**Crystals of space group P4/mmm: shear modulus, mean nearest-neighbour distance, transverse speed of sound and Poisson's ratio**

Here are 18 crystals of space group P4/mmm, each with its shear modulus, mean nearest-neighbour distance, transverse speed of sound and Poisson's ratio as calculated with MACE-MPA-0 in MACE 0.3.16.

```
crystal     shear modulus (GPa)  mean nearest-neighbour distance (Å)  transverse speed of sound (km/s)  Poisson's ratio
Mn6Hg2CN                     74                                 2.17                              2.75           0.2438
Ta3AlRu2                     77                                 2.76                              2.43           0.3191
TiAl                         71                                 2.81                              4.30           0.2614
HfTaNb2C4                   205                                 2.26                              4.40           0.2412
LaNdS2                       39                                 2.91                              2.59           0.2917
VCrCN                       143                                 2.03                              4.76           0.2828
Cs2TaNbO6                   106                                 2.25                              3.81           0.2369
BaZrSeO2                     49                                 2.46                              2.98           0.2686
Al6Ni5Rh                     77                                 2.51                              3.50           0.3086
TiRu2Mo                     105                                 2.64                              3.26           0.3223
CdSnS2                       22                                 2.83                              2.01           0.3283
KTa2AgO6                     93                                 2.17                              3.47           0.2851
Fe2CoNi4Pd                   90                                 2.51                              3.17           0.2989
NbWGe4                      109                                 2.74                              3.33           0.2210
AlGaFe2                      62                                 2.50                              2.93           0.2896
LaSn2Pb                      22                                 3.43                              1.62           0.3162
Co2RhRu                     124                                 2.59                              3.42           0.2728
TaAlCo2                      69                                 2.53                              2.57           0.3501
```

Ordering the crystals by rising shear modulus puts them roughly in order of rising transverse speed of sound too. TiRu2Mo and TiAl run the other way. The shear modulus of TiRu2Mo, at 105 GPa, is higher than the 71 GPa of TiAl, yet the transverse speed of sound of TiRu2Mo is lower, at 3.26 km/s against 4.30 km/s. Here is a further case. BaZrSeO2 has a shear modulus of 49 GPa and a transverse speed of sound of 2.98 km/s. Ta3AlRu2 has a higher shear modulus of 77 GPa, yet its transverse speed of sound is lower, at 2.43 km/s. Of all entries, VCrCN has the highest transverse speed of sound (4.76 km/s) and LaSn2Pb the lowest transverse speed of sound (1.62 km/s). Averaged over the 3 crystals that contain carbon, the transverse speed of sound is 3.97 km/s. For the others it is 3.03 km/s.